Band gaps of crystals of space group Fm-3m that contain oxygen

The rows hold 12 crystals of space group Fm-3m that contain oxygen. Their band gaps are calculated values, obtained with PBE in PySCF. All crystal structures had been relaxed with PBEsol before these calculations. The mean atomic masses need no calculation. The formulas fix them.

```
crystal    mean atomic mass (u)  band gap (eV)
SnAsO3                    48.33           0.45
Ba2ZrTaO6                 64.28           0.00
Sr2MnWO6                  51.00           0.00
LuYAl2O6                  41.38           3.00
Ca2ZrPbO6                 47.46           2.80
SrCaSn2O6                 46.11           1.34
Ba2MnWO6                  60.94           0.35
Ca2ZrHfO6                 44.59           3.47
PbAsO3                    66.02           0.50
CsLiTa2O6                 59.77           2.11
Ba2HfTiO6                 59.70           2.40
Ca2ZrSnO6                 38.61           3.80
```

Sort the rows by mean atomic mass, and the band gap mostly falls. One exception is PbAsO3. Its mean atomic mass is higher than that of Sr2MnWO6, 66.02 u against 51.00 u. Yet its band gap is larger, 0.50 eV against 0.00 eV. Compare also CsLiTa2O6 and SnAsO3. CsLiTa2O6 has the higher mean atomic mass: 59.77 u, while SnAsO3 has 48.33 u. Its band gap is nevertheless larger: 2.11 eV, while SnAsO3 has 0.45 eV.